# Table of maximum lasting d-shell moment and maximum instantaneous d-shell moment for crystals of space group Fm-3m

Here we collect the maximum lasting d-shell moment and maximum instantaneous d-shell moment of 11 crystals of space group Fm-3m. The values come from calculations with PBEsol+DMFT, run in w2dynamics. These calculations start from structures relaxed beforehand with r2SCAN. The DMFT results are for the paramagnetic state at 600 K. The formula alone gives the mean atomic mass. No calculation is needed for it.

```
crystal	max. lasting moment of a d shell (μB)	max. instantaneous moment of a d shell (μB)	mean atomic mass (u)
Zn2Ni6C	0.02	0.997	55
TiSnBr6	0.00	1.342	81
Ba2HfNbO6	0.39	1.479	64
HfTiIr6	0.04	1.562	172
Sr2TiRuO6	1.52	1.974	42
HfTiF6	1.97	1.998	43
HfTiCl6	1.92	2.076	55
HfTiBr6	1.93	2.099	88
K2TaRuO6	2.23	2.575	46
Mn3Si	2.24	2.712	48
Ba2NbFeO6	4.70	4.730	52
```

Of all crystals here, Ba2NbFeO6 has the largest maximum lasting d-shell moment, with 4.70 μB. At the other end is TiSnBr6, with 0.00 μB. The maximum instantaneous d-shell moment tends to follow the maximum lasting d-shell moment. When the maximum lasting d-shell moment is larger, the maximum instantaneous d-shell moment is mostly larger. Zn2Ni6C and TiSnBr6 break the pattern. The maximum lasting d-shell moment is 0.02 μB for Zn2Ni6C and 0.00 μB for TiSnBr6. The maximum instantaneous d-shell moment is 0.997 μB for Zn2Ni6C and 1.342 μB for TiSnBr6, so that of Zn2Ni6C is smaller. Along HfTiF6 1.97 μB, HfTiCl6 1.92 μB, HfTiBr6 1.93 μB, only one element is replaced, each time by the next one down its group. The maximum lasting d-shell moment changes direction along the way.